Table of minimum optical phonon frequency, maximum zone-centre phonon frequency without LO shift and lattice parameter c for crystals of space group P2_1/m that contain phosphorus

The minimum optical phonon frequency, maximum zone-centre phonon frequency without LO shift and lattice parameter c in the following table are calculated values. They were obtained with MACE-MPA-0 in MACE for 6 crystals of space group P2_1/m that contain phosphorus.

| crystal | min. optical phonon at Γ (cm⁻¹) | max. phonon at Γ, no LO shift (cm⁻¹) | c (Å) |
|---|---|---|---|
| ZrHfPtP | 69 | 282 | 7.584 |
| ZrHfPdP | 77 | 283 | 7.482 |
| ZrHfCoP | 87 | 297 | 7.322 |
| ZrHfCuP | 91 | 314 | 7.408 |
| SiGe2P4 | −111 | 452 | 10.130 |
| Si2GeP4 | −104 | 495 | 10.034 |

As a tendency, a crystal with a larger lattice parameter c has a lower minimum optical phonon frequency. One exception is ZrHfCuP, whose lattice parameter c of 7.408 Å is larger than the 7.322 Å of ZrHfCoP, whilst its minimum optical phonon frequency, 91 cm⁻¹, is higher than 87 cm⁻¹. The largest lattice parameter c in the table belongs to SiGe2P4 and the smallest lattice parameter c to ZrHfCoP. By convention, the table gives imaginary phonon frequencies as negative values. If such a value occurs, the structure is not stable in this form.